Below are 8 crystals that contain barium. The columns give their mean nearest-neighbour distance, formation energy and density of states near the Fermi level. These values come from PBEsol calculations in Quantum ESPRESSO. The mean atomic mass is a property of the formula. The calculations do not produce it.

| crystal | structure | mean nearest-neighbour distance (Å) | formation energy (eV/atom) | DOS within 0.2 eV of the Fermi level (states/eV per atom) | mean atomic mass (u) |
|---|---|---|---|---|---|
| BaSn2Sb2 | P-3m1 | 3.044 | -0.367 | 0.6 | 123.7 |
| Ba2CaN2 | I4/mmm | 2.449 | -0.371 | 0.9 | 68.6 |
| Ba2VSbN4 | P4mm | 2.161 | -0.572 | 0.3 | 62.9 |
| Ba2NiPtS6 | P3m1 | 2.488 | -1.019 | 0.1 | 72.1 |
| BaPbSO6 | F-43m | 1.875 | -1.151 | 1.3 | 52.5 |
| BaSrIrO4 | I4mm | 2.155 | -2.006 | 0.5 | 68.7 |
| Ba2VSbO6 | Fm-3m | 2.185 | -2.350 | 0.6 | 54.3 |
| BaSrTa2O6 | Amm2 | 2.160 | -2.818 | 0.2 | 68.3 |

The mean nearest-neighbour distance ranges from 1.875 Å to 3.044 Å. The low end is BaPbSO6. The high end is BaSn2Sb2. Crystals with a higher mean atomic mass mostly have a larger mean nearest-neighbour distance as well. This is a tendency, not a strict rule. BaSrIrO4 and Ba2VSbO6 go against this tendency. BaSrIrO4 has the higher mean atomic mass, 68.7 u against 54.3 u. Yet its mean nearest-neighbour distance is smaller, 2.155 Å against 2.185 Å.

Some of these crystals exist only on paper. Whether all of them can be made is not shown by such calculations.